## Computed maximum zone-centre phonon frequency without LO shift, formation energy and volume per atom for crystals that contain lead

We calculate maximum zone-centre phonon frequency without LO shift, formation energy and volume per atom for 7 crystals that contain lead with MACE-MPA-0, running MACE 0.3.16, and list the results below. These results do not settle whether all the crystals can be made. A few of them exist only on paper.

| crystal | max. phonon at Γ, no LO shift (cm⁻¹) | formation energy (eV/atom) | volume per atom (Å³) |
|---|---|---|---|
| SrZr2PbO6 (I-42m) | 757.67 | −2.9880 | 14.53 |
| Sc2TiPbO6 (Pmn2_1) | 620.86 | −2.9560 | 12.36 |
| SrAl2PbO6 (R32) | 677.56 | −2.4265 | 11.10 |
| Ca2ZrPbO6 (Fm-3m) | 795.02 | −2.4257 | 14.90 |
| CaHfPb2O6 (P4mm) | 705.15 | −2.2288 | 15.04 |
| Ta2Pb4O9 (P-3m1) | 792.83 | −2.0424 | 16.37 |
| SiPb2O4 (I4/mmm) | 654.55 | −1.8076 | 13.53 |

Ca2ZrPbO6 has the highest maximum zone-centre phonon frequency without LO shift in the table, at 795.02 cm⁻¹, and Sc2TiPbO6 the lowest, at 620.86 cm⁻¹. The table shows the volume per atom mostly following the maximum zone-centre phonon frequency without LO shift: higher maximum zone-centre phonon frequency without LO shift, larger volume per atom. Not every pair follows the pattern. For SrZr2PbO6 and CaHfPb2O6, the maximum zone-centre phonon frequencies without LO shift are 757.67 cm⁻¹ and 705.15 cm⁻¹, so SrZr2PbO6 has the higher maximum zone-centre phonon frequency without LO shift, yet the volumes per atom are 14.53 Å³ and 15.04 Å³, and the volume per atom of SrZr2PbO6 is the smaller one.